The table lists the distance to the site's neighbours and change in volume per atom of 19 point defects in crystals that contain phosphorus, all calculated with PBEsol in GPAW 26.7.0.

| crystal | crystal structure | defect | mean distance to neighbours (Å) | change in volume (%) |
|---|---|---|---|---|
| BP | zinc blende | S-doped, cell of 32 atoms | 1.97 | -0.262 |
| B5As2P3 | Imm2 | 6.67% S | 2.00 | -0.102 |
| BeSiP2 | R3m | 14.3% B | 2.02 | -3.100 |
| AlBP2 | C2/m | 12.5% Ge | 2.05 | 0.864 |
| Ga3As2P | P3m1 | Be-doped, cell of 24 atoms | 2.24 | -2.599 |
| AgPTeS | Cc | 25% As | 2.37 | -3.589 |
| GaBP2 | P-4m2 | 25% Cd | 2.40 | 1.411 |
| LiCo6P4 | P-6m2 | 12.5% Te | 2.41 | 5.067 |
| In3AsP2 | P3m1 | 16.7% Zn | 2.44 | -4.246 |
| In2CuPS2 | I-4m2 | 10% As | 2.47 | 0.808 |
| TaNbP2 | Pc | 25% Si | 2.55 | 1.655 |
| NbP | I4_1md | 10% Se | 2.57 | 0.961 |
| In5AsP4 | R3m | S-doped, cell of 40 atoms | 2.64 | 0.845 |
| Al2PN | P3m1 | 25% Sn, −2% biaxial strain in the (0001) plane | 2.69 | 6.329 |
| In2AsP | P-4m2 | 12.5% Sn | 2.72 | 1.306 |
| In5As2P3 | Cm | 16.7% Sn | 2.75 | 3.070 |
| InP | rock salt | Pb-doped, cell of 32 atoms | 2.82 | 1.037 |
| Cs2P3 | Fmmm | 25% Sr | 3.37 | -7.414 |
| K4HgP2 | R-3m | Na-doped, cell of 28 atoms | 3.55 | -1.513 |

Whether the change in volume per atom is high or low tells little about the distance to the site's neighbours of these crystals.